The table contains 18 point defects in crystals that contain molybdenum. For each crystal it shows the distance to the site's neighbours, change in volume per atom and density of states near the Fermi level, calculated with PBEsol in the unnamed code.

| crystal | crystal structure | defect | mean distance to neighbours (Å) | change in volume (%) | DOS within 0.4 eV of the Fermi level (states/eV per atom) |
|---|---|---|---|---|---|
| WMo | C2/m | Mn-doped, cell of 24 atoms | 2.703 | −1.015 | 0.62 |
| TaMo3N4 | P-3m1 | Cr-doped, cell of 32 atoms | 2.148 | −0.963 | 0.39 |
| Ga2Mo2C | P6_3/mmc | 6.25% V | 2.020 | −0.780 | 0.44 |
| TiAl4Mo | C2/m | V-doped, cell of 24 atoms | 2.782 | −0.418 | 0.51 |
| MoP | WC type | Re-doped, cell of 36 atoms | 2.433 | −0.165 | 0.38 |
| W4Mo | R-3m | Ti-doped, cell of 35 atoms | 2.733 | −0.063 | 0.49 |
| Al8Mo3 | C2/m | Ge-doped, cell of 33 atoms | 2.764 | −0.042 | 0.23 |
| MoN | Amm2 | 12.5% W, −3% biaxial strain in the (10-10) plane | 2.119 | 0.127 | 0.51 |
| Ti3MoSi4 | Pmmm | Nb-doped, −1.5% biaxial strain in the (010) plane, cell of 32 atoms | 2.758 | 0.266 | 0.60 |
| RuMo | WC type | Nb-doped, cell of 36 atoms | 2.753 | 0.402 | 0.96 |
| WMoN2 | P3m1 | C-doped, cell of 36 atoms | 2.037 | 0.471 | 0.66 |
| MoSi2 | I4/mmm | Ta-doped, cell of 27 atoms | 2.625 | 0.927 | 0.19 |
| ZrMoN2 | P-6m2 | O-doped, cell of 36 atoms | 2.387 | 0.956 | 0.53 |
| WMo2 | CdI2 type | Zr-doped, cell of 27 atoms | 2.768 | 1.026 | 0.54 |
| MoP2 | Cmc2_1 | Au-doped, cell of 36 atoms | 2.582 | 1.596 | 0.23 |
| TiMo3N4 | P-6m2 | Sb-doped, cell of 32 atoms | 2.371 | 2.674 | 0.42 |
| WMo7N8 | Pmm2 | 6.25% P | 2.295 | 2.978 | 0.43 |
| AlMoB | Cmcm | Cl-doped, cell of 30 atoms | 2.165 | 4.997 | 0.27 |

For these crystals, the density of states near the Fermi level and the change in volume per atom are not related in any obvious way. Of all crystals in the table, Nb-doped RuMo has the highest density of states near the Fermi level and Ta-doped MoSi2 the lowest.